For 7 crystals of space group P-43m, the table gives the band gaps as calculated with HSE06 in PySCF 2.15.1. Relaxation of the structures was done earlier with r2SCAN, not with the method used here. The mean atomic mass follows from the formula alone and was not calculated.

\begin{tabular}{lrr}
\hline
crystal & mean atomic mass (u) & band gap (eV) \\
\hline
In4As3P & 89.4 & 0.43 \\
Al3InAs4 & 61.9 & 2.11 \\
VCu3Se4 & 69.7 & 1.76 \\
VCu3S4 & 46.2 & 2.13 \\
Ga3InAs4 & 78.0 & 0.76 \\
InB3As4 & 55.9 & 0.65 \\
In4BiSb3 & 129.2 & 0.00 \\
\hline
\end{tabular}

A larger band gap tends to go with a lower mean atomic mass. One exception is VCu3Se4 compared with InB3As4: a larger band gap (1.76 eV against 0.65 eV), but a higher mean atomic mass (69.7 u against 55.9 u). VCu3S4 has the largest band gap in the table, 2.13 eV, and In4BiSb3 the smallest band gap, 0.00 eV.